Films with (111) faces: maximum atomic spin moment and density of states near the Fermi level

The table holds calculated maximum atomic spin moment and density of states near the Fermi level for 16 films with (111) faces. All runs used PBEsol in FLEUR. I used structures that had already been relaxed with PBE.

| crystal | crystal structure | film | max. spin moment of an atom (μB) | DOS within 0.2 eV of the Fermi level (states/eV per atom) |
|---|---|---|---|---|
| MnZn3(111) | Cu3Au type | 8.8 Å | 3.6 | 0.58 |
| Fe3Pt2Os3(111) | – | 9 Å, Os at the surface | 2.5 | 1.08 |
| MnNi3(111) | Cu3Au type | 8.2 Å | 3.6 | 1.14 |
| Fe3Ni(111) | Cu3Au type | 8.3 Å | 2.8 | 1.21 |
| Fe3Pt(111) | – | 9 Å, Fe at the surface | 2.9 | 1.22 |
| Fe3Pd(111) | Cu3Au type | 8.6 Å | 2.9 | 1.23 |
| FeNi3(111) | Cu3Au type | 4.1 Å | 2.9 | 1.24 |
| Co3Ni3Pd2(111) | – | 8 Å, Co at the surface | 1.9 | 1.30 |
| Ni2Cu(111) | – | 12 Å, Cu at the surface | 0.7 | 1.32 |
| Co3Ru2(111) | – | 10 Å, Ru at the surface | 1.6 | 1.40 |
| FeNi2(111) | – | 12 Å, Fe at the surface | 2.6 | 1.47 |
| Ni2Pd(111) | – | 12 Å, Pd at the surface | 0.8 | 1.52 |
| Ni6PtGe(111) | – | 8 Å, Ge at the surface | 0.5 | 1.58 |
| Ni(111) | fcc | 16.2 Å | 0.7 | 1.79 |
| Ni3Pt(111) | Cu3Au type | 4.2 Å | 0.8 | 1.87 |
| PtRh(111) | – | 9 Å, Rh at the surface | 0.6 | 2.08 |

Mean maximum atomic spin moment: 2.8 μB for the 6 crystals that contain iron, 1.5 μB for all others. I see a tendency for a larger maximum atomic spin moment to go with a lower density of states near the Fermi level. It is not without exceptions. Compare Fe3Pd(111) with Fe3Pt2Os3(111): Fe3Pd(111) has the larger maximum atomic spin moment (2.9 μB versus 2.5 μB), but a density of states near the Fermi level (1.23 states/eV per atom) that is higher than that of Fe3Pt2Os3(111) (1.08 states/eV per atom).